For 10 crystals of two elements, the Fermi velocity and density of states near the Fermi level were calculated with MS2, using VASP, and are collected in the table below. The structures used here come from an earlier relaxation with PBE. Of the listed quantities, the mean atomic mass is the one that does not depend on the calculations, since the formula determines it.

```
crystal  structure  mean atomic mass (u)  mean Fermi velocity (×10⁵ m/s)  DOS within 0.2 eV of the Fermi level (states/eV per atom)
NaIn          R-3m                 68.91                            9.16                                                      0.456
AlCu          R-3m                 45.26                            9.02                                                      0.346
PtGe      wurtzite                133.86                            8.87                                                      0.353
LiCu3       I4/mmm                 49.39                            8.85                                                      0.309
PdBi2       I4/mmm                174.79                            8.35                                                      0.436
AgPt          R-3m                151.48                            8.26                                                      0.410
WMo           R-3m                139.90                            6.80                                                      0.751
FeCo     CsCl type                 57.39                            5.27                                                      0.472
FeCo2        P-3m1                 57.90                            3.67                                                      0.751
TiS      NiAs type                 39.96                            2.72                                                      0.554
```

On the whole, the Fermi velocity and the density of states near the Fermi level move in opposite directions: where the Fermi velocity is higher, the density of states near the Fermi level is mostly lower. Not every pair follows the tendency. NaIn has the higher Fermi velocity (9.16 ×10⁵ m/s, compared with 8.85 ×10⁵ m/s for LiCu3), yet its density of states near the Fermi level is higher (0.456 states/eV per atom, compared with 0.309 states/eV per atom).